# Calculated formation energy, band gap and volume per atom for crystals that contain oxygen

We start from 18 crystals that contain oxygen. For each of them the table gives the formation energy, band gap and volume per atom, calculated at the vdW-DF-cx level with SIESTA.

| crystal | formation energy (eV/atom) | band gap (eV) | volume per atom (Å³) |
|---|---|---|---|
| PtO2 (fluorite) | −0.368 | 0.00 | 10.440 |
| CuGeO2 (P4/nmm) | −0.802 | 0.00 | 12.908 |
| MgZn2Hg3O6 (P3m1) | −1.177 | 0.00 | 14.496 |
| AlAuO2 (P4/mmm) | −1.193 | 0.00 | 12.510 |
| GaCuO2 (R-3m) | −1.417 | 0.83 | 11.181 |
| CrCoO3 (R3c) | −1.695 | 0.25 | 8.974 |
| MgCoO2 (P3m1) | −1.702 | 0.00 | 11.802 |
| Sr3PbO (Pm-3m) | −1.717 | 0.00 | 26.995 |
| Ca3PbO (Pm-3m) | −1.773 | 0.00 | 22.334 |
| MgPbO2 (P4/nmm) | −1.785 | 1.65 | 18.063 |
| MgSnO2 (P3m1) | −1.814 | 0.00 | 15.741 |
| MgZnO2 (Fmm2) | −2.154 | 1.86 | 12.183 |
| YAgW2O8 (C2/m) | −2.460 | 2.82 | 12.644 |
| ZrTiPb2O6 (R3m) | −2.644 | 2.53 | 13.352 |
| Li2ZrWO6 (R3) | −2.758 | 3.08 | 10.877 |
| SrTi2PbO6 (P4/mmm) | −3.062 | 1.89 | 12.077 |
| SrZrO3 (Imma) | −3.589 | 3.50 | 13.914 |
| ZrHfO4 (R-3m) | −3.689 | 3.38 | 10.870 |

Split the table into the 4 crystals that contain zirconium and the rest. The mean band gap is 3.12 eV in the first group and 0.66 eV in the second. In most cases, the crystal with the larger band gap has the lower formation energy. The tendency does not hold for GaCuO2 and MgSnO2. The band gap of GaCuO2 is larger, 0.83 eV against 0.00 eV, but its formation energy, −1.417 eV/atom, is higher than that of MgSnO2, −1.814 eV/atom.